# Point defects in crystals that contain antimony: maximum atomic spin moment, density of states near the Fermi level and distance to the site's neighbours

Calculations with PBEsol in VASP give the maximum atomic spin moment, density of states near the Fermi level and distance to the site's neighbours of the 12 point defects in crystals that contain antimony listed in the table below.

```
crystal,crystal structure,defect,max. spin moment of an atom (μB),DOS within 0.4 eV of the Fermi level (states/eV per atom),mean distance to neighbours (Å)
VCoSb,half-Heusler,"W-doped, cell of 24 atoms",1.4,1.006,2.4254
InFe2Sb,P-6m2,11.1% P,2.1,0.855,2.4460
FeSb,Cmcm,"Si-doped, cell of 32 atoms",1.5,0.843,2.4513
Cr3NiSb4,P-3m1,25% As,2.6,0.706,2.5710
Mn2CuAgSb2,P-4m2,"Te-doped, cell of 24 atoms",3.6,0.572,2.9462
MnNi2Sb,Heusler,"Pd-doped, cell of 32 atoms",3.5,0.569,2.6623
MnPtSb,P4_2/mmc,12.5% Cu,4.0,0.491,2.9233
Mn2CoNiSb2,R3m,"Pb-doped, cell of 24 atoms",3.4,0.465,2.5787
Mn2NiPdSb2,R3m,"12.5% V, +2% biaxial strain in the (0001) plane",3.8,0.354,2.5708
MnNiSb,half-Heusler,"Pb-doped, cell of 24 atoms",3.6,0.306,2.5852
SrCu2Sb2,Cmme,"Mn-doped, cell of 30 atoms",3.4,0.265,2.6502
AlGa5Sb3As3,R3,"Fe-doped, cell of 24 atoms",2.8,0.250,2.4595
```

The maximum atomic spin moment tends to follow the distance to the site's neighbours. Crystals whose distance to the site's neighbours is larger mostly show a larger maximum atomic spin moment, though not in every case. One departure from the rule is found in Mn-doped SrCu2Sb2, whose distance to the site's neighbours of 2.6502 Å is larger than the 2.5708 Å of Mn2NiPdSb2 with 12.5% V, while its maximum atomic spin moment of 3.4 μB is smaller than the 3.8 μB of Mn2NiPdSb2 with 12.5% V.

Averaged over the 6 crystals that contain manganese, the maximum atomic spin moment comes to 3.6 μB, compared with 2.3 μB for the rest. A similar distance to the site's neighbours does not mean a similar maximum atomic spin moment, as Si-doped FeSb and Fe-doped AlGa5Sb3As3 show. Their distance to the site's neighbours is 2.4513 Å and 2.4595 Å, their maximum atomic spin moment 1.5 μB and 2.8 μB.